The table lists the density of states near the Fermi level, work function and mean nearest-neighbour distance of 11 films that contain thallium, calculated with PBEsol in GPAW 26.7.0.

| crystal | crystal structure | film | DOS within 0.2 eV of the Fermi level (states/eV per atom) | work function (eV) | mean nearest-neighbour distance (Å) |
|---|---|---|---|---|---|
| InTlPd6(100) | – | 8 Å, Tl at the surface | 0.627 | 4.7 | 2.73 |
| Ta2AlGa4Tl(100) | – | 8 Å, Tl at the surface | 0.565 | 4.4 | 2.72 |
| Tl2SnPbTe4(100) | C2/m | 22.2 Å | 0.603 | 4.2 | 3.08 |
| Zr9Tl2Cd(111) | – | 8 Å, Tl at the surface | 1.739 | 4.1 | 3.04 |
| Li2TlCd(110) | F-43m | 7.1 Å | 0.394 | 4.0 | 2.87 |
| BaTl2(10-10) | P6_3/mmc | 13.6 Å | 0.852 | 4.0 | 3.27 |
| Ga2InTl3C3(10-10) | P-62m | 21.4 Å | 0.221 | 3.8 | 2.36 |
| MgTl2(0001) | – | 7 Å, Tl at the surface | 0.422 | 3.7 | 2.96 |
| Na2AlTlSi2(100) | – | 8 Å, Tl at the surface | 0.398 | 3.7 | 2.73 |
| Al3GaTl(001) | – | 12 Å, Tl at the surface | 0.367 | 3.7 | 2.83 |
| LiTlGe(10-10) | P6_3mc | 7.8 Å | 0.328 | 3.4 | 2.66 |

No crystal in the table exceeds Zr9Tl2Cd(111) in density of states near the Fermi level (1.739 states/eV per atom), and none falls below Ga2InTl3C3(10-10) (0.221 states/eV per atom). Crystals with a larger mean nearest-neighbour distance tend to have a higher density of states near the Fermi level. Counter to this, Li2TlCd(110) combines a larger mean nearest-neighbour distance than Ta2AlGa4Tl(100) (2.87 Å against 2.72 Å) with a lower density of states near the Fermi level (0.394 states/eV per atom against 0.565 states/eV per atom). A further exception is MgTl2(0001). Its mean nearest-neighbour distance of 2.96 Å is larger than the 2.73 Å of InTlPd6(100), yet its density of states near the Fermi level of 0.422 states/eV per atom is lower than the 0.627 states/eV per atom of InTlPd6(100).